For 6 crystals of space group R-3m, the lattice parameter a and estimated Vickers hardness were calculated with PBE in VASP, and the table gathers the results. No calculation is behind the mean atomic mass. The formula of each crystal determines it.

```
crystal,mean atomic mass (u),a (Å),estimated Vickers hardness (GPa)
SiSn,73.4,4.237,5.5
InP,72.9,4.199,4.5
GaAs,72.3,4.071,5.7
SiGe,50.4,3.960,8.4
GaP,50.3,3.883,7.6
BP,20.9,3.219,23.9
```

In most rows, estimated Vickers hardness and lattice parameter a pull in opposite directions: a higher estimated Vickers hardness usually comes with a smaller lattice parameter a. SiSn and InP do not fit the pattern. The estimated Vickers hardness of SiSn, 5.5 GPa, is higher than that of InP, 4.5 GPa, but its lattice parameter a is larger: 4.237 Å versus 4.199 Å. The highest estimated Vickers hardness in the table belongs to BP, at 23.9 GPa, and the lowest estimated Vickers hardness to InP, at 4.5 GPa.